**Crystals of the Cu3Au type that contain antimony and their lattice parameter a and density**

This section treats 6 crystals of the Cu3Au type that contain antimony. The table gives their lattice parameter a and density, each computed with LDA in GPAW.

\begin{tabular}{lrr}
\hline
crystal & a (Å) & density (g/cm³) \\
\hline
In3Sb & 4.651 & 7.7 \\
HgSb3 & 4.650 & 9.3 \\
Li3Sb & 4.093 & 3.5 \\
Ni3Sb & 3.637 & 10.3 \\
Hg3Sb & 4.503 & 13.2 \\
Ag3Sb & 4.151 & 10.3 \\
\hline
\end{tabular}

Hg3Sb shows the highest density in the table (13.2 g/cm³), while Li3Sb shows the lowest (3.5 g/cm³). The data reveal no systematic link between the lattice parameter a and the density.